## Computed values of maximum zone-centre phonon frequency without LO shift and band gap for crystals that contain tellurium

This table records the maximum zone-centre phonon frequency without LO shift and band gap calculated for 11 crystals that contain tellurium. GPAW was used with PBE throughout.

```
crystal               max. phonon at Γ, no LO shift (cm⁻¹)  band gap (eV)
MgCdTeS (P3m1)                                       333.3           0.65
LiAlTe2 (I-42d)                                      328.5           2.46
LiSbTeSe (P3m1)                                      253.1           0.75
CdHgTeS (P3m1)                                       241.6           0.00
Ga2In2Te3Se (Fmm2)                                   239.0           0.00
ZrMoTe8 (P422)                                       209.8           0.00
Hg3Te2S (I-4m2)                                      196.9           0.00
GeSnTeS (Cm)                                         193.5           0.42
NaBiTe2 (P4/mmm)                                     178.5           0.00
InAuTe2 (R3m)                                        164.5           0.00
Cu2Te (antifluorite)                                 104.0           0.00
```

The calculated maximum zone-centre phonon frequency without LO shift was highest for MgCdTeS (333.3 cm⁻¹) and lowest for Cu2Te (104.0 cm⁻¹). Crystals with a larger band gap mostly had a higher maximum zone-centre phonon frequency without LO shift as well. GeSnTeS and CdHgTeS went against this. With a band gap of 0.42 eV, GeSnTeS exceeded CdHgTeS, at 0.00 eV, yet the maximum zone-centre phonon frequency without LO shift of GeSnTeS was 193.5 cm⁻¹ and thus lower than the 241.6 cm⁻¹ of CdHgTeS. Band gaps calculated with PBE are usually smaller than measured ones.